## The band gaps of crystals that contain oxygen

None of the numbers in this table were measured. They are the band gaps of 7 crystals that contain oxygen, computed with PBE in GPAW 26.7.0. These calculations start from structures that had already been relaxed, using PBEsol rather than the method applied here. The mean atomic mass in the table is not a result of the calculations. It follows directly from the chemical formula.

```
crystal	mean atomic mass (u)	band gap (eV)
ZrO2 (Pbcn)	41.07	4.382
TiGe2O6 (C222)	32.12	4.049
Si3GeO8 (Immm)	23.74	3.646
AlGa2InO6 (P-3m1)	37.72	2.228
Hf3NbO8 (C222)	63.03	0.000
CrCoO4 (Pnma)	29.15	0.000
ZnGa2SiO6 (P4/mmm)	32.89	0.000
```

The mean atomic mass does not appear to follow the band gap in any clear way for this set of crystals.